### Computed maximum shift of a host atom and defect formation energy of selected point defects in crystals that contain zirconium

Using MACE-MPA-0 as implemented in MACE, the maximum shift of a host atom and defect formation energy of 13 point defects in crystals that contain zirconium were calculated. The results are shown below.

| crystal | crystal structure | defect | max. shift of a host atom (Å) | defect formation energy (eV) |
|---|---|---|---|---|
| ZrHf2NbO8 | Amm2 | Hf vacancy, cell of 23 atoms | 1.159 | 10.6 |
| ZrP2 | Pnma | Zr interstitial, cell of 25 atoms | 0.396 | 6.8 |
| ZrNbO4 | P-4m2 | O vacancy (4-fold site), cell of 23 atoms | 0.364 | 4.8 |
| Zr3N4 | I-43d | Zr vacancy, cell of 27 atoms | 0.643 | 4.4 |
| Zr3Ni3Sb4 | I-43d | Sb interstitial, cell of 41 atoms | 0.863 | 3.8 |
| ZrNbCN | P4/mmm | N vacancy, cell of 31 atoms | 0.104 | 2.8 |
| ZrHfN2 | P4/nmm | Hf vacancy, cell of 31 atoms | 0.104 | 2.4 |
| Zr2HfTiO8 | I-4 | Zr interstitial, cell of 25 atoms | 0.586 | 2.0 |
| Zr3Hf3Al2N2 | Amm2 | Al-on-Hf antisite (14-fold site), cell of 30 atoms | 0.205 | 1.7 |
| Ba3Zr2O7 | I4/mmm | H interstitial, cell of 25 atoms | 0.219 | 0.5 |
| ZrHfC2 | P4/mmm | Zr-on-Hf antisite, cell of 32 atoms | 0.017 | 0.3 |
| Zr2Ti3N5 | C2/m | Zr-on-Ti antisite (site 1 of 2), cell of 30 atoms | 0.071 | 0.2 |
| Zr3C2 | R-3c | C interstitial, cell of 31 atoms | 0.128 | -1.2 |

- As a rule, though with some exceptions, the crystals with the higher defect formation energies also have the larger maximum shifts of a host atom.
- The N vacancy in ZrNbCN goes against this trend. Its defect formation energy is higher than that of the H interstitial in Ba3Zr2O7, 2.8 eV against 0.5 eV. Yet its maximum shift of a host atom is smaller, 0.104 Å against 0.219 Å.
- The 3 crystals that contain carbon have a mean maximum shift of a host atom of 0.083 Å, and the others one of 0.461 Å.
- Among these crystals, the Hf vacancy in ZrHf2NbO8 has the largest maximum shift of a host atom, at 1.159 Å, and the Zr-on-Hf antisite in ZrHfC2 the smallest, at 0.017 Å.

Each defect is taken as neutral, and its energy is computed for atoms exchanged with the pure elements.